Mean nearest-neighbour distance and surface energy computed for films that contain silver

Table 1 gives calculated values of mean nearest-neighbour distance and surface energy for 15 films that contain silver. The calculations used MACE-MPA-0+D3(BJ) and were run in MACE.

| crystal | crystal structure | film | mean nearest-neighbour distance (Å) | surface energy (J/m²) |
|---|---|---|---|---|
| InCdAgSe3(010) | Cm | 10.7 Å | 2.590 | 0.448 |
| In2Ag3BiO6(010) | C2/m | 5.1 Å | 2.095 | 0.996 |
| InAgS2(110) | I-42d | 8.2 Å | 2.459 | 0.560 |
| NaAgO(110) | I4/mmm | 19.9 Å | 2.162 | 0.562 |
| NaSc2AgO4(010) | C2/m | 4.8 Å | 2.089 | 1.718 |
| Ag2O(111) | Pn-3m | 10.9 Å | 2.078 | 0.781 |
| Ag2O3(010) | Fdd2 | 12.8 Å | 2.018 | 1.077 |
| RbHfAgTe3(001) | P2_1/m | 10.0 Å | 2.934 | 0.426 |
| Ag2Se(100) | P2_12_12_1 | 9.0 Å | 2.581 | 0.628 |
| AgP2(001) | P2_1/c | 3.6 Å | 2.249 | 1.014 |
| RhAgO2(10-10) | P6_3/mmc | 13.2 Å | 2.046 | 1.179 |
| AgCl(001) | rock salt | 8.2 Å | 2.748 | 0.371 |
| LaAgO2(11-20) | P6_3/mmc | 7.7 Å | 2.119 | 0.947 |
| AgBiS2(11-20) | R-3m | 4.0 Å | 2.541 | 0.521 |
| CdAg2SiTe4(100) | I-42m | 6.3 Å | 2.618 | 0.418 |

Across the table, the mean nearest-neighbour distance is largest for RbHfAgTe3(001) and smallest for Ag2O3(010). The two values are 2.934 Å and 2.018 Å. Where the surface energy is higher, the mean nearest-neighbour distance is usually smaller. A counterexample is found in AgP2(001) and Ag2O(111). With 1.014 J/m² against 0.781 J/m², AgP2(001) has the higher surface energy. With 2.249 Å against 2.078 Å, its mean nearest-neighbour distance is still larger than that of Ag2O(111). The tendency also fails for NaSc2AgO4(010) and Ag2O3(010). Of the two, NaSc2AgO4(010) has the higher surface energy, at 1.718 J/m², while Ag2O3(010) has 1.077 J/m². The mean nearest-neighbour distance of NaSc2AgO4(010), at 2.089 Å, is larger than that of Ag2O3(010), at 2.018 Å.